We have now calculated the bulk modulus, shear modulus and Debye temperature for 11 crystals that contain lead, using PET-MAD-S 1.6 in UPET, and the results are collected in the table.

```
crystal             structure  bulk modulus (GPa)  shear modulus (GPa)  elastic Debye temperature (K)
InPbI3                   Cmcm                17.6                    5                           92.7
CsPbI3                 P4/mbm                16.0                    7                          105.9
La3Pb7                   Cmmm                38.3                   15                          131.8
SnPb4Te5               I4/mmm                38.6                   20                          166.0
Al2Pb                    Immm                52.3                   13                          166.2
Li4PbSe2I2             P4/mmm                24.6                   12                          184.2
CsPbF3       cubic perovskite                43.2                   17                          199.8
Sn3PbSe4                Pm-3m                49.2                   25                          212.3
Ge3Pb                  P6_3mc                51.8                   25                          218.0
MgPbSeS                  P3m1                54.9                   31                          263.8
Si4GeSnPbC5                Pm               144.0                   94                          558.8
```

Where the Debye temperature is higher, the shear modulus is usually higher too. Li4PbSe2I2 and La3Pb7 go against this. The Debye temperature of Li4PbSe2I2 is higher (184.2 K versus 131.8 K), but its shear modulus, 12 GPa, is lower than the 15 GPa of La3Pb7. The mean Debye temperature is 312.4 K among the 3 crystals that contain tin and 170.3 K among those that don't.